Calculated density and volume per atom of crystals with the cubic perovskite structure

We look at 12 crystals with the cubic perovskite structure. The table gives their density and volume per atom. The values were calculated in GPAW with PBEsol. The mean atomic mass is not a calculated result. It follows from the formula.

| crystal | mean atomic mass (u) | density (g/cm³) | volume per atom (Å³) |
|---|---|---|---|
| SrFeO3 | 38.3 | 5.8 | 10.9 |
| HfPbO3 | 86.7 | 10.3 | 14.0 |
| FePbO3 | 62.2 | 9.3 | 11.2 |
| NaAlO3 | 19.6 | 3.2 | 10.2 |
| SrNbO3 | 45.7 | 5.9 | 12.9 |
| BaTaO3 | 73.3 | 9.0 | 13.6 |
| PbZrO3 | 69.3 | 8.2 | 14.1 |
| CsSnI3 | 126.5 | 4.6 | 45.7 |
| BaPbO3 | 78.5 | 8.3 | 15.7 |
| CsPbCl3 | 89.3 | 4.2 | 35.2 |
| KAlO3 | 22.8 | 3.4 | 11.1 |
| NaTiO3 | 23.8 | 3.4 | 11.4 |

Sort the crystals by mean atomic mass. The volume per atom then mostly grows as well. So a higher mean atomic mass tends to mean a larger volume per atom. Compare SrFeO3 and KAlO3. The mean atomic mass is higher for SrFeO3, 38.3 u against 22.8 u. Still, the volume per atom of SrFeO3 is smaller, 10.9 Å³ against 11.1 Å³. The volume per atom ranges from 10.2 Å³ for NaAlO3 to 45.7 Å³ for CsSnI3.